Point defects in crystals that contain oxygen: maximum atomic spin moment, substitution energy and maximum gap near the Fermi level

The table below lists the maximum atomic spin moment, substitution energy and maximum gap near the Fermi level of 8 point defects in crystals that contain oxygen, all calculated with r2SCAN in the unnamed code.

| crystal | crystal structure | defect | max. spin moment of an atom (μB) | substitution energy (eV) | max. gap near the Fermi level (eV) |
|---|---|---|---|---|---|
| TiO2 | I4_1/amd | Au-doped, cell of 30 atoms | 0.40 | 11.87 | 0.936 |
| YTaO4 | P2/c | Ca-doped, cell of 24 atoms | 0.07 | 4.54 | 4.557 |
| LaN3O6 | R3m | Hf-doped, cell of 50 atoms | 0.06 | 3.13 | 2.396 |
| Na3VO4 | I-42m | Mo-doped, cell of 32 atoms | 0.37 | 2.99 | 3.405 |
| Mg2Zn5O7 | R3m | Cu-doped, cell of 42 atoms | 0.66 | 2.58 | 0.364 |
| CaAl2O4 | P2_1/m | Sc-doped, cell of 28 atoms | 0.60 | 1.64 | 4.680 |
| ZnAl2O4 | spinel | Co-doped, cell of 28 atoms | 2.53 | 1.21 | 2.456 |
| Ta2VO6 | P4_2/mnm | Nb-doped, cell of 36 atoms | 2.22 | 0.64 | 0.216 |

At the top end for maximum atomic spin moment is Co-doped ZnAl2O4 with 2.53 μB. At the bottom is Hf-doped LaN3O6 with 0.06 μB. There is a general tendency for the substitution energy to be lower where the maximum atomic spin moment is larger, with some exceptions. Au-doped TiO2 doesn't fit that tendency. Its maximum atomic spin moment is larger than that of Hf-doped LaN3O6 (0.40 μB against 0.06 μB), yet its substitution energy is higher (11.87 eV against 3.13 eV). All defects here are neutral. Their energies assume atoms are exchanged with the pure elements.